For 6 crystals of space group P3m1 that contain selenium I calculated the band gaps with PBEsol in FLEUR MaX-R8.1. The results are in the table that follows. The geometries come from an earlier relaxation with LDA. I derived the mean atomic mass from each formula. It is not an output of the calculations.

```
crystal   mean atomic mass (u)  band gap (eV)
Zn2TeSe                   84.3           0.59
CaZnSeS                   54.1           1.86
Cd3Te2Se                 111.9           0.29
Hg2TeSe                  151.9           0.00
MgZnSeS                   50.2           1.99
Cd2TeSe                  107.8           0.24
```

Sorting the table by mean atomic mass puts most crystals in roughly the reverse order by band gap, so a higher mean atomic mass usually means a smaller band gap. One exception is Cd3Te2Se: its mean atomic mass is higher than that of Cd2TeSe (111.9 u against 107.8 u), yet its band gap is larger (0.29 eV against 0.24 eV).